This entry collects volume per atom and longitudinal speed of sound for 6 crystals that contain silver. The values come from PBE calculations carried out in VASP 6.6.1. With PBE, calculated volumes are typically slightly above measured values, and the densities correspondingly slightly below.

| crystal | structure | volume per atom (Å³) | longitudinal speed of sound (km/s) |
|---|---|---|---|
| Al2CuAg | P2/m | 15.40 | 4.7 |
| NiAg3 | Cmmm | 16.04 | 4.0 |
| Hf2CdAg | P4mm | 20.86 | 3.7 |
| CuAgCl2 | P3m1 | 23.21 | 3.2 |
| Ag4Br3Cl | Pm-3m | 24.21 | 2.9 |
| K4AgAuSb2 | C2/m | 35.01 | 2.6 |

In terms of volume per atom, K4AgAuSb2 comes top with 35.01 Å³ and Al2CuAg bottom with 15.40 Å³. Here the longitudinal speed of sound and the volume per atom put the crystals in exactly opposite orders.